The elastic constant C44, Debye temperature and shear modulus were calculated for 9 crystals of space group R3 that contain oxygen. The method is PBE. The program is VASP.

```
crystal    C44 (GPa)  elastic Debye temperature (K)  shear modulus (GPa)
Mg2TiSiO6       81.8                          785.6                   96
Mg2HfGeO6       77.9                          543.0                   80
Mg2TiGeO6       74.8                          680.5                   85
Mg2ZrGeO6       72.9                          597.0                   75
Sc2GaInO6       67.8                          537.9                   70
ScGa2BiO6       52.1                          427.4                   59
TaNbAg2O6       26.5                          309.7                   36
ZnCdSn2O6       20.4                          340.9                   38
Li2NbBiO6        9.5                          274.2                   20
```

The Debye temperature is highest for Mg2TiSiO6 (785.6 K) and lowest for Li2NbBiO6 (274.2 K). Crystals with a higher Debye temperature mostly have a higher shear modulus. One exception is Mg2ZrGeO6. It has a higher Debye temperature than Mg2HfGeO6 (597.0 K against 543.0 K), but a lower shear modulus (75 GPa against 80 GPa). The mean Debye temperature is 651.5 K for the crystals that contain magnesium. There are 4 of them. The mean for all other crystals is 378.0 K. Consider Mg2TiGeO6 680.5 K, Mg2ZrGeO6 597.0 K, Mg2HfGeO6 543.0 K. One element goes down a group from each crystal to the next. The Debye temperature falls every time.